### Calculated density of states near the Fermi level and Fermi velocity for crystals that contain copper

The density of states near the Fermi level and Fermi velocity shown for the following 17 crystals that contain copper were obtained by calculation, with AM05 as the method and Quantum ESPRESSO as the code. Structural relaxation was done beforehand, with PBEsol.

| crystal | structure | DOS within 0.2 eV of the Fermi level (states/eV per atom) | mean Fermi velocity (×10⁵ m/s) |
|---|---|---|---|
| Cu2AgSn | Heusler | 0.220 | 12.048 |
| NiCu2Sn | Heusler | 0.424 | 7.528 |
| Cu2AgPt | I-4m2 | 0.353 | 7.443 |
| Cu2Pt | Immm | 0.419 | 6.411 |
| CuBiTe2 | R3m | 0.383 | 4.205 |
| CuBiSe2 | R3m | 0.416 | 4.204 |
| CoCuPt2 | R3m | 0.839 | 4.154 |
| CuMo | P4/nmm | 0.577 | 3.981 |
| TiCu | P4/nmm | 0.592 | 3.785 |
| CuRu | WC type | 1.207 | 3.711 |
| CoCu2Sn | Heusler | 0.821 | 3.658 |
| CoCu3 | Cmmm | 0.701 | 3.390 |
| CoCu | P4/nmm | 0.952 | 3.105 |
| CoCu | WC type | 1.062 | 3.078 |
| Cu2AgIr | I-4m2 | 0.694 | 2.632 |
| ZnCuO2 | P3m1 | 0.640 | 2.219 |
| Cu2AgRu | I-4m2 | 1.181 | 1.645 |

The density of states near the Fermi level ranges from 0.220 states/eV per atom for Cu2AgSn to 1.207 states/eV per atom for CuRu. As a rule, the density of states near the Fermi level is lower where the Fermi velocity is higher, though the trend is not strict.

Compare CuRu with ZnCuO2: the Fermi velocity is 3.711 ×10⁵ m/s for CuRu and 2.219 ×10⁵ m/s for ZnCuO2, so CuRu has the higher Fermi velocity. Its density of states near the Fermi level, however, is higher, 1.207 states/eV per atom against 0.640 states/eV per atom. On average, the density of states near the Fermi level is 0.875 states/eV per atom for the 5 crystals that contain cobalt, and 0.592 states/eV per atom for the rest.